## Calculated maximum atomic spin moments of crystals that contain fluorine

We calculate the maximum atomic spin moments of 13 crystals that contain fluorine with r2SCAN, using VASP, and collect the results in the table below. The crystal structures used here are relaxed beforehand with PBE+U. The mean atomic mass needs no calculation, since the formula fixes it.

```
crystal     structure  mean atomic mass (u)  max. spin moment of an atom (μB)
Rb3ZnFe2F9   P6_3/mmc                  40.3                               3.7
VMnO3F2        P2_1/m                  27.4                               3.7
Na2MnNiF7        Imma                  26.6                               3.8
Ni3SbF12        Im-3m                  32.9                               1.6
CrCuO2F2       P2_1/m                  30.9                               2.1
CaLiCrF6        P-31c                  23.7                               2.9
Co3As4O6F6      I-43m                  36.1                               2.7
CsFeHgF6         Imma                  55.9                               4.3
Na4CrCuF8      P4/mmm                  25.7                               3.5
Mn3Cr4O6F6      I-43m                  30.7                               4.5
V4Pd2O9F2        C2/m                  35.2                               1.2
VMnZn2F10      P2_1/c                  30.5                               3.8
Li2MnCoF7        C2/m                  23.7                               3.9
```

Sorting by maximum atomic spin moment does not bring the mean atomic mass values into any clear order. For the 5 crystals that contain manganese, the mean maximum atomic spin moment is 3.9 μB. For all others it is 2.8 μB. The table places Mn3Cr4O6F6 at one end of the maximum atomic spin moment range, with 4.5 μB, and V4Pd2O9F2 at the other, with 1.2 μB.